## Calculated mean nearest-neighbour distance and formation energy for crystals that contain tungsten

The table below lists the mean nearest-neighbour distance and formation energy of 13 crystals that contain tungsten, which I calculated with WC in SIESTA. I derived the mean atomic mass from each formula. It is not an output of the calculations.

| crystal | mean atomic mass (u) | mean nearest-neighbour distance (Å) | formation energy (eV/atom) |
|---|---|---|---|
| W2MoSe9 (Cmmm) | 98 | 2.454 | 0.213 |
| Ta3Ru5W2 (P4/mmm) | 142 | 2.715 | -0.101 |
| Al5W (R32) | 53 | 2.722 | -0.145 |
| Al5W (P6_322) | 53 | 2.745 | -0.158 |
| TiWTe8 (P422) | 125 | 2.848 | -0.168 |
| CrW2MoC4 (Cm) | 70 | 2.133 | -0.177 |
| TaCo6W (P-6m2) | 90 | 2.462 | -0.202 |
| TiNbW2C4 (Pmm2) | 70 | 2.184 | -0.211 |
| WMoN2 (P3m1) | 77 | 1.988 | -0.460 |
| WMoN2 (P-3m1) | 77 | 2.171 | -0.728 |
| W3MoO12 (Pmmm) | 52 | 1.906 | -2.119 |
| WO3 (P4/ncc) | 58 | 1.839 | -2.239 |
| Hf2VWO8 (Cmmm) | 60 | 1.979 | -2.973 |

- In general, a larger mean nearest-neighbour distance goes with a higher formation energy in this set, with some exceptions.
- Not every crystal fits. Compared with W2MoSe9, TiWTe8 has a larger mean nearest-neighbour distance (2.848 Å versus 2.454 Å) but a lower formation energy (-0.168 eV/atom versus 0.213 eV/atom).
- No crystal in the table exceeds TiWTe8 in mean nearest-neighbour distance (2.848 Å), and none falls below WO3 (1.839 Å).